The entries in the table are the band gaps of 6 crystals that contain antimony, computed with optB86b-vdW in VASP. Before these calculations, the structures were relaxed with a different method, PBE+D3(BJ). The mean atomic mass is simply obtained from the formula, whereas the other values come from the calculations.

| crystal | band gap (eV) | mean atomic mass (u) |
|---|---|---|
| B5SbP6 (Amm2) | 0.0 | 30 |
| NbSbCl8 (P2) | 1.4 | 50 |
| VSbSe4 (P2/m) | 0.0 | 81 |
| InB2Sb3 (P-6m2) | 0.0 | 84 |
| Sb2Te3 (Pnma) | 0.3 | 125 |
| Bi3SbTe5Se (Cm) | 0.2 | 147 |

Knowing the mean atomic mass of a crystal in this table tells us little about its band gap.